Here are 13 carbon vacancies in crystals that contain carbon with their density of states near the Fermi level, outward shift of the neighbours and maximum shift of a host atom. Every value comes from a PBEsol calculation in the unnamed plane-wave code.

| crystal | crystal structure | defect | DOS within 0.4 eV of the Fermi level (states/eV per atom) | mean outward shift of neighbours (Å) | max. shift of a host atom (Å) |
|---|---|---|---|---|---|
| Ta2WMoC4 | Amm2 | C vacancy (next to 2 Mo, 3 Ta and 1 W), cell of 23 atoms | 0.473 | 0.036 | 0.04 |
| TaC | rock salt | C vacancy, cell of 31 atoms | 0.324 | 0.042 | 0.04 |
| ZrTa5C6 | P-3m1 | C vacancy (site 1 of 3), cell of 47 atoms | 0.296 | 0.042 | 0.04 |
| Nb2WCN2 | P3m1 | C vacancy, cell of 23 atoms | 0.358 | 0.007 | 0.03 |
| TaV2MoC4 | C2/m | C vacancy (next to 1 Mo, 2 Ta and 3 V), cell of 31 atoms | 0.496 | 0.107 | 0.18 |
| Cr2GaC | P6_3/mmc | C vacancy, cell of 31 atoms | 0.809 | −0.124 | 0.12 |
| Zr5Al2C3 | R-3m | C vacancy (site 1 of 2), cell of 29 atoms | 0.441 | 0.070 | 0.07 |
| ZnAl3C3 | R3m | C vacancy (next to 3 Al and 3 Zn), cell of 27 atoms | 0.236 | 0.231 | 0.24 |
| Si6GeC5 | Pmm2 | C vacancy (site 3 of 3), cell of 47 atoms | 0.077 | −0.073 | 0.34 |
| HfTa2Nb2C5 | Cm | C vacancy (site 5 of 5), cell of 29 atoms | 0.342 | 0.080 | 0.13 |
| YC6 | P6_3/mmc | C vacancy, cell of 41 atoms | 0.216 | 0.055 | 1.02 |
| Si3Ge7C4 | R3m | C vacancy (site 3 of 4), cell of 41 atoms | 0.240 | −0.187 | 0.69 |
| Ti3CN2 | Immm | C vacancy, cell of 29 atoms | 0.351 | 0.101 | 0.11 |

There is no clear pattern between maximum shift of a host atom and outward shift of the neighbours across these crystals. The outward shift of the neighbours spans from the C vacancy in Si3Ge7C4, at −0.187 Å, to the C vacancy in ZnAl3C3, at 0.231 Å.